Below are 19 crystals that contain magnesium. Their transverse speed of sound and bulk modulus come from MACE-MPA-0 calculations carried out in MACE.

| crystal | structure | transverse speed of sound (km/s) | bulk modulus (GPa) |
|---|---|---|---|
| MgScAu6 | P-6m2 | 1.451 | 110.65 |
| Mg4Ta2Se9 | P-3c1 | 1.678 | 50.20 |
| MgCdSn2O4 | Pm | 1.680 | 48.75 |
| Mg2ZnHgTe3Se | Aem2 | 1.719 | 37.64 |
| Mg2Zn3CdTe2Se4 | Cm | 1.974 | 44.49 |
| Ca3MgSe4 | Imm2 | 2.143 | 40.65 |
| MgNi2Ge | Heusler | 2.155 | 122.72 |
| MgZn3Se4 | Cm | 2.189 | 52.70 |
| MgGeAs2 | I-42d | 2.236 | 56.19 |
| MgZnBi4O12 | Pm | 2.510 | 81.23 |
| MgZn8CdO10 | P3m1 | 2.609 | 121.60 |
| MgZn4S5 | Imm2 | 2.780 | 67.56 |
| Y3MgO | Pm-3m | 3.056 | 72.76 |
| MgHfO3 | Cmce | 3.255 | 120.17 |
| MgHfAl2O6 | P-3m1 | 3.360 | 170.62 |
| BaLi2MgAsPO8 | P3 | 3.537 | 83.65 |
| CaMg2WO6 | P2_1/c | 3.578 | 119.58 |
| Mg2ZrO4 | spinel | 3.604 | 131.07 |
| Mg3ZnO4 | Pm-3m | 4.826 | 156.48 |

Crystals with a higher bulk modulus mostly have a higher transverse speed of sound as well. The tendency does not hold for MgScAu6 and MgZn3Se4. Although MgScAu6 has the higher bulk modulus, 110.65 GPa compared with 52.70 GPa, its transverse speed of sound of 1.451 km/s is lower than the 2.189 km/s of MgZn3Se4. The bulk modulus ranges from 37.64 GPa for Mg2ZnHgTe3Se to 170.62 GPa for MgHfAl2O6.